The table below lists the distance to the site's neighbours and change in volume per atom of 16 point defects in crystals that contain phosphorus, calculated with PBEsol in VASP 6.6.1.

```
crystal,crystal structure,defect,mean distance to neighbours (Å),change in volume (%)
AlPO4,I-4,"B-doped, cell of 30 atoms",1.47,-9.17
AgPTeS,Cc,25% As,2.37,-3.53
AlIn2P3,P3m1,"Zn-doped, cell of 24 atoms",2.35,-2.33
In5As2P3,I-4m2,10% Si,2.35,-2.20
AlGa3P4,P-4m2,8.33% Zn,2.34,-0.24
Al2In3As3P2,Cm,11.1% S,2.52,-0.19
AlIn3P4,P-42m,"Zn-doped, −2.4% biaxial strain in the (001) plane, cell of 32 atoms",2.36,-0.13
Al3AsP2,C222,"Ga-doped, cell of 24 atoms",2.39,-0.12
Ta2AsP,Imm2,10% Nb,2.56,0.04
Al3AsPN,P3m1,"Si-doped, cell of 24 atoms",2.36,0.65
AlInAsP,R3m,"Ge-doped, cell of 32 atoms",2.53,0.68
Ga6Sb2AsP3,Pm,"S-doped, cell of 24 atoms",2.51,1.04
Al2PN,P3m1,11.1% Se,2.41,1.24
Na3AlP2,Ibam,6.25% Te,2.82,2.77
Al4As3P,Pmm2,12.5% Pb,2.75,4.45
Ca2Cu6P5,I4/mmm,20% Te,2.81,11.44
```

The distance to the site's neighbours ranges from 1.47 Å for B-doped AlPO4 to 2.82 Å for Na3AlP2 with 6.25% Te. As a rule, though not without exceptions, a larger distance to the site's neighbours goes together with a larger change in volume per atom in this table. Compare Al2In3As3P2 with 11.1% S with Si-doped Al3AsPN. The distance to the site's neighbours is 2.52 Å for Al2In3As3P2 with 11.1% S and 2.36 Å for Si-doped Al3AsPN, so it is larger for Al2In3As3P2 with 11.1% S, yet the change in volume per atom of Al2In3As3P2 with 11.1% S, −0.19 %, is smaller than the 0.65 % of Si-doped Al3AsPN.